### Calculated distance to the site's neighbours and change in volume per atom of point defects in crystals that contain magnesium

The table below gives the distance to the site's neighbours and change in volume per atom of 11 point defects in crystals that contain magnesium, as calculated with PET-OMat-S in UPET.

```
crystal     crystal structure                                                               defect  mean distance to neighbours (Å)  change in volume (%)
Mg2Zn3CdO6               P3m1                                           In-doped, cell of 48 atoms                             2.28                  0.51
SrMg2Sb2                P-3m1                                           Al-doped, cell of 30 atoms                             2.79                 -0.45
MgAg                   P4/mmm  Pt-doped, +1.5% biaxial strain in the (001) plane, cell of 32 atoms                             3.04                 -0.75
Mg4SiGeO8                P3m1                                           Li-doped, cell of 28 atoms                             2.32                  2.78
Mg4CdS5                   R3m                                                              6.67% I                             2.94                  3.36
Mg2SeS                   P3m1                                            P-doped, cell of 36 atoms                             2.44                  0.09
MgSi                      P-1                                           Pb-doped, cell of 36 atoms                             3.02                  2.15
MgCd2Se3                 P3m1                                            I-doped, cell of 24 atoms                             3.03                  3.30
MgO                 rock salt                                            F-doped, cell of 32 atoms                             2.24                  3.26
MgNi3C                  Pm-3m                                                               25% Li                             2.66                 -1.24
MgZn2Cd3O6               P3m1                                           In-doped, cell of 36 atoms                             2.13                  1.64
```

- Within this table, the distance to the site's neighbours gives no clear indication of the change in volume per atom.
- For the 4 crystals that contain oxygen, the mean distance to the site's neighbours is 2.24 Å. For the remaining ones, it is 2.85 Å.
- A clear difference in change in volume per atom (-0.75 % against 2.15 %) is found between Pt-doped MgAg and Pb-doped MgSi, even though their distances to the site's neighbours (3.04 Å and 3.02 Å) are close.
- The distance to the site's neighbours is largest for Pt-doped MgAg (3.04 Å) and smallest for In-doped MgZn2Cd3O6 (2.13 Å).